Films with (010) faces: mean nearest-neighbour distance and surface energy

Below are 9 films with (010) faces. For each one, the table gives mean nearest-neighbour distance and surface energy. The values come from EAM calculations in LAMMPS 22 Jul 2025.

| crystal | crystal structure | film | mean nearest-neighbour distance (Å) | surface energy (J/m²) |
|---|---|---|---|---|
| Al3Ag(010) | R-3m | 5.8 Å | 2.7715 | 1.1 |
| Fe4Ni(010) | Fmmm | 4.0 Å | 2.4387 | 1.6 |
| TiTa(010) | Cmmm | 6.9 Å | 2.8022 | 1.7 |
| FeCo(010) | Cmmm | 16.0 Å | 2.4398 | 1.8 |
| Pd3Pt2(010) | Immm | 7.9 Å | 2.6982 | 1.9 |
| TaMo4(010) | Fmmm | 6.8 Å | 2.7223 | 2.1 |
| WMo3(010) | Cmmm | 4.4 Å | 2.6887 | 2.3 |
| TaW(010) | Cmmm | 13.9 Å | 2.7669 | 2.3 |
| CoNiPt(010) | Imm2 | 9.1 Å | 2.5214 | 2.4 |

There is no clear link between mean nearest-neighbour distance and surface energy in these data. The mean nearest-neighbour distance of Al3Ag(010) is 2.7715 Å. For TaW(010), it is 2.7669 Å, nearly the same. But the surface energy values are 1.1 J/m² and 2.3 J/m². The highest surface energy in the table belongs to CoNiPt(010). The lowest belongs to Al3Ag(010).